# Crystals of space group Fm-3m that contain calcium and their Poisson's ratio, Young's modulus and transverse speed of sound

We tabulate the Poisson's ratio, Young's modulus and transverse speed of sound for 16 crystals of space group Fm-3m that contain calcium. Every entry was calculated. The method is MACE-MPA-0, and the program is MACE 0.3.16.

| crystal | Poisson's ratio | Young's modulus (GPa) | transverse speed of sound (km/s) |
|---|---|---|---|
| Ca2SiGeO6 | 0.1932 | 329.0 | 5.5 |
| SrCaTi2O6 | 0.2520 | 264.6 | 4.9 |
| Ca2AlRuO6 | 0.3016 | 198.0 | 4.1 |
| CaGe2PbO6 | 0.2583 | 250.4 | 3.8 |
| Ca2TiTaO6 | 0.3157 | 199.4 | 3.7 |
| BaCaHf2O6 | 0.2587 | 240.7 | 3.6 |
| BaCaNb2O6 | 0.3216 | 181.7 | 3.5 |
| Ca2HfGeO6 | 0.3315 | 173.2 | 3.3 |
| Ca6SnPbO2 | 0.2065 | 100.2 | 3.1 |
| SrCaRu2O6 | 0.3636 | 141.5 | 3.0 |
| BaCaTa2O6 | 0.3303 | 180.5 | 3.0 |
| CaLi6Cl8 | 0.2543 | 44.5 | 2.9 |
| Ca2LiReO6 | 0.3152 | 113.8 | 2.9 |
| CaLaBi2O6 | 0.3499 | 92.1 | 2.2 |
| Sr7Ca | 0.2792 | 17.7 | 1.7 |
| BaCa3 | 0.3107 | 16.2 | 1.6 |

- Ca2SiGeO6 has the highest transverse speed of sound in the table, at 5.5 km/s. BaCa3 has the lowest, at 1.6 km/s.
- The transverse speed of sound mostly grows with the Young's modulus. A few crystals may break this pattern.
- Compare BaCaHf2O6 with Ca2AlRuO6. The Young's modulus is higher for BaCaHf2O6, at 240.7 GPa against 198.0 GPa. The transverse speed of sound of BaCaHf2O6, 3.6 km/s, is nevertheless lower than that of Ca2AlRuO6, 4.1 km/s.
- Split the table by whether the crystals contain oxygen. The 13 that do have a mean transverse speed of sound of 3.6 km/s. The rest have 2.1 km/s.